9 films with (110) faces that contain sulfur, each with its electron affinity and minimum direct gap. The numbers come from my LDA calculations in GPAW 26.7.0. Before computing the values, I relaxed the structures with PBEsol.

```
crystal            crystal structure                     film  electron affinity (eV)  minimum direct gap (eV)
Hg3SeS2(110)                       –  12 Å, Se at the surface                    5.20                      0.3
Hf3Sn3Se2S10(110)                  –   8 Å, Se at the surface                    5.57                      0.7
Hf3Sn3S10O2(110)                   –    8 Å, O at the surface                    5.41                      0.7
TiSnS4(110)                     Imma                   10.0 Å                    5.60                      0.8
Hg2SeS(110)                   Pmc2_1                    3.7 Å                    4.50                      1.0
CuInS2(110)                    I-42d                    3.9 Å                    4.06                      1.4
Cd2SeS(110)                   P4/mmm                    5.5 Å                    5.00                      1.4
CdS(110)                 zinc blende                    8.3 Å                    4.66                      1.5
Zn2SeS(110)                        –    8 Å, S at the surface                    4.23                      1.9
```

Crystals with a larger minimum direct gap mostly have a smaller electron affinity. One exception: TiSnS4(110) has a larger minimum direct gap than Hg3SeS2(110), 0.8 eV against 0.3 eV, but its electron affinity is larger, 5.60 eV against 5.20 eV. Zn2SeS(110) has the largest minimum direct gap in the table, 1.9 eV. Hg3SeS2(110) has the smallest, 0.3 eV. I split the table: 3 crystals contain tin, with a mean minimum direct gap of 0.7 eV. The rest have a mean of 1.2 eV.